## Ionisation energy and mean nearest-neighbour distance across films that contain antimony

We report ionisation energy and mean nearest-neighbour distance of 9 films that contain antimony, all computed with r2SCAN+D3(BJ)-ATM using the unnamed plane-wave code.

```
crystal,crystal structure,film,ionisation energy (eV),mean nearest-neighbour distance (Å)
GaInSb2(100),Pmn2_1,8.9 Å,4.766,2.685
AgSbS(100),Pnma,12.3 Å,4.819,2.450
AlInSbAs(11-20),P3m1,15.3 Å,5.083,2.540
In4CdSb4S(11-20),R3m,4.5 Å,5.088,2.684
Ga2SbP(11-20),R3m,6.2 Å,5.117,2.415
Ga2BSbAs2(11-20),P3m1,5.8 Å,5.135,2.267
Ga2SbAs(11-20),P3m1,8.4 Å,5.152,2.474
BSbO4(110),I4_1/amd,8.9 Å,8.505,1.584
RbSbF6(11-20),R-3,7.7 Å,10.195,2.005
```

Mean nearest-neighbour distance and ionisation energy tend to move in opposite directions across the table. An exception is In4CdSb4S(11-20): its mean nearest-neighbour distance is larger than that of AgSbS(100) (2.684 Å against 2.450 Å), yet its ionisation energy is higher (5.088 eV against 4.819 eV). Ga2SbAs(11-20) and Ga2SbP(11-20) also deviate, since Ga2SbAs(11-20) has the larger mean nearest-neighbour distance (2.474 Å vs. 2.415 Å) but the higher ionisation energy (5.152 eV vs. 5.117 eV). The mean nearest-neighbour distance is largest for GaInSb2(100), at 2.685 Å, and smallest for BSbO4(110), at 1.584 Å.